The formation energy and density shown here were obtained from rMS-RPBEl calculations in VASP 6.6.1 for 7 crystals that contain niobium.

```
crystal           formation energy (eV/atom)  density (g/cm³)
NbMo2 (P4/mmm)                       -0.1073              9.7
NbCo2Ag (Pm-3m)                       0.1567              9.6
NbSe (NiAs type)                     -0.5087              8.1
Nb2N (P-31m)                         -0.8635              8.2
NbTe (NiAs type)                     -0.1698              8.7
NbS (NiAs type)                      -0.8425              6.7
NbW (Cmmm)                           -0.0581             13.8
```

I found that a higher density usually went together with a higher formation energy. NbMo2 and NbCo2Ag went against this. With 9.7 g/cm³, NbMo2 had a higher density than NbCo2Ag, which had 9.6 g/cm³. Even so, the formation energy of NbMo2, -0.1073 eV/atom, was lower than that of NbCo2Ag, 0.1567 eV/atom. NbCo2Ag had the highest formation energy of all the crystals, 0.1567 eV/atom, whereas the formation energy of Nb2N was the lowest, -0.8635 eV/atom. Going down the group in the series NbS -0.8425 eV/atom, NbSe -0.5087 eV/atom, NbTe -0.1698 eV/atom, the formation energy rose each time.